### Volume per atom and density for crystals that contain tin

We calculated the volume per atom and density of 10 crystals that contain tin. The method was PBE, and the program was VASP 6.6.1. The results are in the table. Unlike the other columns, the mean atomic mass was not computed. It was derived from the formula.

```
crystal,structure,mean atomic mass (u),volume per atom (Å³),density (g/cm³)
Sc2SnSe5,P4mm,75,31.3,4.0
Sn2Sb,R3m,120,30.4,6.5
SnP4,I4/m,49,20.5,3.9
CuSn4,I4/m,108,24.6,7.3
ZrSnSe3,P4mm,89,31.2,4.7
Sc2SnS,P4/mmm,60,23.2,4.3
Zr3SnSe,P4mm,94,25.7,6.1
Sn2PbS3,Cm,90,26.2,5.7
Pt2SnP,P6_3/mmc,135,18.4,12.2
SnTe,P4_2/mmc,123,43.4,4.7
```

Pt2SnP had the highest density in the table, 12.2 g/cm³. SnP4 had the lowest, 3.9 g/cm³. A higher mean atomic mass generally went with a higher density. This was a tendency, not a strict rule. The tendency failed for SnTe and Zr3SnSe. SnTe had a higher mean atomic mass (123 u against 94 u). But its density of 4.7 g/cm³ was lower than the 6.1 g/cm³ of Zr3SnSe. The atoms of SnTe were heavier, yet SnTe was the less dense crystal. Its atoms took up more room: 43.4 Å³ per atom against 25.7 Å³ for Zr3SnSe. Density is mean atomic mass over volume per atom. The extra room more than made up for the mass.

The volumes came from PBE, which usually gives them slightly too large. The densities are slightly too low as a result.